For this part of the work we calculated the density, minimum optical phonon frequency and maximum zone-centre phonon frequency without LO shift of 15 crystals that contain aluminium, using r2SCAN as implemented in the unnamed plane-wave code, and the results are collected in the table below.

```
crystal      structure  density (g/cm³)  min. optical phonon at Γ (cm⁻¹)  max. phonon at Γ, no LO shift (cm⁻¹)
AlGaCu2Te4         I-4              5.6                            60.60                                 303.3
Al3In            P-6m2              4.4                            37.34                                 306.2
ZnAl7           P4/mmm              3.3                           118.54                                 342.0
LiAlCd2Se4       I-42m              4.6                            55.63                                 354.4
TiAl3       Cu3Au type              3.5                           271.41                                 360.3
Al6CuW          P4/mmm              5.7                            52.42                                 370.5
Al3Ru2           P-3m1              6.1                           151.68                                 370.6
AlGaIn2Se4       I-42m              5.1                           -47.34                                 374.5
Al5InAs6          P3m1              4.1                            38.38                                 387.2
AlGaIn2S4        I-42m              4.0                           -65.14                                 457.6
Sc3AlIn2N6        P31m              4.7                           133.17                                 658.4
ScAlO3            R-3c              4.2                          -202.75                                 771.2
YScAl2O6         I-42m              4.9                          -238.69                                 825.9
ThAl2C            R-3m              6.3                          -280.76                                1042.0
Sc3AlBN5            Cm              3.8                          -193.21                                1173.8
```

Within this set, the minimum optical phonon frequency does not follow the density in any recognisable way. The density ranges from 3.3 g/cm³ for ZnAl7 up to 6.3 g/cm³ for ThAl2C. In the phonon table below, a negative frequency stands for an imaginary one, which means the structure is not stable in this form.